# Crystals that contain silicon, minimum optical phonon frequency and density

7 crystals that contain silicon, minimum optical phonon frequency and density. All values calculated with PBE+D3(BJ) in SIESTA.

\begin{tabular}{lrrr}
\hline
crystal & structure & min. optical phonon at Γ (cm⁻¹) & density (g/cm³) \\
\hline
ZnSiN2 & R-3m & 118.16 & 5.854 \\
Si3PbC4 & Pmm2 & 133.80 & 5.835 \\
SiSnC2 & P6\_3mc & 84.84 & 5.337 \\
Mg2SiO4 & spinel & 209.12 & 3.503 \\
SiSe2 & P6\_222 & -42.87 & 3.227 \\
SiO2 & P6\_222 & -81.07 & 2.401 \\
SiS2 & P6\_222 & -73.61 & 1.942 \\
\hline
\end{tabular}

The table shows a tendency toward a higher minimum optical phonon frequency in crystals with a higher density. Compare ZnSiN2 and Mg2SiO4: density 5.854 g/cm³ against 3.503 g/cm³, minimum optical phonon frequency 118.16 cm⁻¹ against 209.12 cm⁻¹. Here the higher density comes with a minimum optical phonon frequency that is lower. Of the crystals listed, ZnSiN2 has the highest density and SiS2 the lowest. Sign convention: imaginary phonon frequencies are reported as negative. Their presence marks the structure as unstable in this form.